**Maximum zone-centre phonon frequency without LO shift and density of crystals that contain silver**

Calculated maximum zone-centre phonon frequency without LO shift and density are tabulated for 16 crystals that contain silver. Calculations were done with LDA in CP2K 2026.2.

| crystal | structure | max. phonon at Γ, no LO shift (cm⁻¹) | density (g/cm³) |
|---|---|---|---|
| InAgS2 | P3m1 | 326.87 | 5.056 |
| YInAg2S4 | I-4 | 325.81 | 4.725 |
| ScAgI4 | P2/m | 239.00 | 5.564 |
| AgSn | P-3m1 | 159.49 | 8.949 |
| AgInTe2 | P-42_1m | 150.88 | 7.187 |
| InAgAsCl | P3m1 | 244.47 | 5.215 |
| InAgSb2 | P-6m2 | 150.52 | 7.636 |
| AlAgSeS | I2_12_12_1 | 427.88 | 4.703 |
| InAgSe2 | I-42d | 211.39 | 5.923 |
| Cu2AgSn | P-6m2 | 277.99 | 8.670 |
| AlGaAg2S4 | I-4 | 434.48 | 4.506 |
| Ag2Sn | antifluorite | 159.77 | 8.673 |
| AlAgTe2 | P-42_1m | 272.80 | 6.588 |
| NiAg3 | P4/mmm | 232.94 | 10.812 |
| In4Ag | P-6m2 | 157.16 | 8.249 |
| InAgSe2 | P-4m2 | 210.37 | 5.925 |

The maximum zone-centre phonon frequency without LO shift ranges from 150.52 cm⁻¹ for InAgSb2 to 434.48 cm⁻¹ for AlGaAg2S4. A higher maximum zone-centre phonon frequency without LO shift mostly goes with a lower density here. The trend is not followed by NiAg3 and AgInTe2. The maximum zone-centre phonon frequency without LO shift of NiAg3 is higher (232.94 cm⁻¹, against 150.88 cm⁻¹ for AgInTe2), while the density of NiAg3, at 10.812 g/cm³, is higher than the 7.187 g/cm³ of AgInTe2. The 4 crystals that contain sulfur have a mean maximum zone-centre phonon frequency without LO shift of 378.76 cm⁻¹, the others a mean of 205.56 cm⁻¹.